Results for crystals that contain tin: minimum direct gaps

The minimum direct gaps given here for 11 crystals that contain tin were obtained by calculation, with rSCAN as the method and VASP 6.6.1 as the code. The geometries entering the workflow had already been relaxed using PBEsol, not the method of the property calculations. The mean atomic mass listed here is derived from the formula, not computed by the workflow.

| crystal | structure | minimum direct gap (eV) | mean atomic mass (u) |
|---|---|---|---|
| SnSiO4 | F-43m | 3.7 | 35 |
| SrCaTiSnO6 | Pmmm | 3.4 | 39 |
| Si7Sn | Cm | 0.6 | 39 |
| GeSnO4 | Cmmm | 1.6 | 43 |
| SnO2 | I4_1/amd | 2.5 | 50 |
| SnO2 | P4_2/mnm | 1.5 | 50 |
| SrSnO3 | P6_3/mmc | 2.8 | 51 |
| Sn3N4 | P6_3/m | 0.5 | 59 |
| Ge4SnTe3Se2 | Cm | 0.2 | 95 |
| CsSnIBr2 | Amm2 | 0.2 | 108 |
| Cs2SnPbI6 | P4/mmm | 0.8 | 135 |

For the 6 entries that contain oxygen, the minimum direct gap averages 2.6 eV, compared with 0.5 eV for all other entries. Across the table, crystals with a larger minimum direct gap mostly have a lower mean atomic mass, although the link is not strict. Not every pair fits the tendency. The minimum direct gap of SrSnO3 (2.8 eV) is larger than that of Si7Sn (0.6 eV), but the mean atomic mass of SrSnO3, 51 u, is higher than the 39 u found for Si7Sn.